The table lists the minimum direct gap and electron affinity of 9 films with (110) faces, calculated with PBE+D3(BJ) in GPAW. The crystal structures had been relaxed with PBEsol before these calculations.

```json
[
  {"crystal": "CsCl(110)", "crystal structure": "CsCl type", "film": "11.5 Å", "minimum direct gap (eV)": 4.46, "electron affinity (eV)": 0.956},
  {"crystal": "NaI(110)", "crystal structure": "rock salt", "film": "11.3 Å", "minimum direct gap (eV)": 3.20, "electron affinity (eV)": 2.336},
  {"crystal": "AlP(110)", "crystal structure": "zinc blende", "film": "17.4 Å", "minimum direct gap (eV)": 1.54, "electron affinity (eV)": 4.582},
  {"crystal": "BeSe(110)", "crystal structure": "zinc blende", "film": "10.9 Å", "minimum direct gap (eV)": 2.93, "electron affinity (eV)": 3.593},
  {"crystal": "AlSb(110)", "crystal structure": "zinc blende", "film": "17.4 Å", "minimum direct gap (eV)": 1.29, "electron affinity (eV)": 3.991},
  {"crystal": "CsKS(110)", "crystal structure": "half-Heusler", "film": "10.9 Å", "minimum direct gap (eV)": 1.84, "electron affinity (eV)": 1.390},
  {"crystal": "ZnSe(110)", "crystal structure": "–", "film": "12 Å, Se at the surface", "minimum direct gap (eV)": 1.79, "electron affinity (eV)": 3.862},
  {"crystal": "MgSiN2(110)", "crystal structure": "I-42d", "film": "9.8 Å", "minimum direct gap (eV)": 2.85, "electron affinity (eV)": 2.646},
  {"crystal": "C(110)", "crystal structure": "diamond", "film": "3.8 Å, H-capped", "minimum direct gap (eV)": 2.75, "electron affinity (eV)": 1.112}
]
```

The minimum direct gap is largest for CsCl(110) (4.46 eV) and smallest for AlSb(110) (1.29 eV). The minimum direct gap mostly decreases as the electron affinity increases. Compared with CsKS(110), BeSe(110) has a larger electron affinity (3.593 eV against 1.390 eV) but a larger minimum direct gap (2.93 eV against 1.84 eV), contrary to the trend.